Formation energy and lattice parameter a of crystals of space group P6_422 that contain oxygen, calculated values

The table lists the formation energy and lattice parameter a of 8 crystals of space group P6_422 that contain oxygen, calculated with PBEsol in VASP. The mean atomic mass is not a calculated result but follows directly from the chemical formula.

| crystal | mean atomic mass (u) | formation energy (eV/atom) | a (Å) |
|---|---|---|---|
| CO2 | 14.67 | -0.7455 | 4.258 |
| SiO2 | 20.03 | -2.8768 | 5.086 |
| AlPO4 | 20.33 | -2.7195 | 5.140 |
| FePO4 | 25.14 | -1.8571 | 5.336 |
| GeO2 | 34.88 | -1.6344 | 5.381 |
| TiO2 | 26.62 | -3.0384 | 5.713 |
| SnO2 | 50.24 | -1.2927 | 5.980 |
| LuPO4 | 44.99 | -3.0398 | 6.763 |

In terms of lattice parameter a, LuPO4 (6.763 Å) and CO2 (4.258 Å) mark the two ends of the range. Mean atomic mass and lattice parameter a broadly go together in this set, with a higher mean atomic mass usually matched by a larger lattice parameter a. The tendency does not hold for GeO2 and TiO2. Although GeO2 has a higher mean atomic mass (34.88 u, against 26.62 u for TiO2), its lattice parameter a of 5.381 Å is smaller than the 5.713 Å of TiO2.